### Crystals that contain magnesium: calculated formation energy and net spin moment per atom

The following table summarizes calculated formation energy and net spin moment per atom for 14 crystals that contain magnesium. The calculations employed PBE as implemented in VASP 6.6.1.

\begin{tabular}{lrrr}
\hline
crystal & structure & formation energy (eV/atom) & net moment per atom (μB) \\
\hline
Mg4Co7As6 & Im-3m & -0.382 & 0.000 \\
Mg3VAl9Si5 & P-62m & -0.009 & 0.000 \\
MgCr2Ni4Ge6 & Cmmm & -0.166 & 0.000 \\
Ba2MgNi4Ge4 & Cmcm & -0.484 & 0.000 \\
Mg7V & I4/mmm & 0.147 & 0.000 \\
MgNi6Ge6 & P6/mmm & -0.259 & 0.000 \\
MgVAs2 & P6\_3/mmc & -0.353 & 0.204 \\
Mg3MnNi8Sn4 & Pm-3m & -0.257 & 0.234 \\
MgZn4CoO6 & P3m1 & -1.506 & 0.251 \\
Mg7Mn & Fm-3m & 0.120 & 0.453 \\
Mg3Mn2Cd3O8 & Pmm2 & -1.675 & 0.619 \\
MgMn6AlGa2As3 & P-6m2 & -0.192 & 0.964 \\
MgIn6Fe6 & P6/mmm & 0.098 & 0.985 \\
MgMnTe2 & R3m & -0.480 & 1.250 \\
\hline
\end{tabular}

The 5 crystals that contain manganese have a mean net spin moment per atom of 0.704 μB, compared with 0.160 μB for the remaining entries. A comparison of the net spin moment per atom with the formation energy yields no discernible pattern across this set.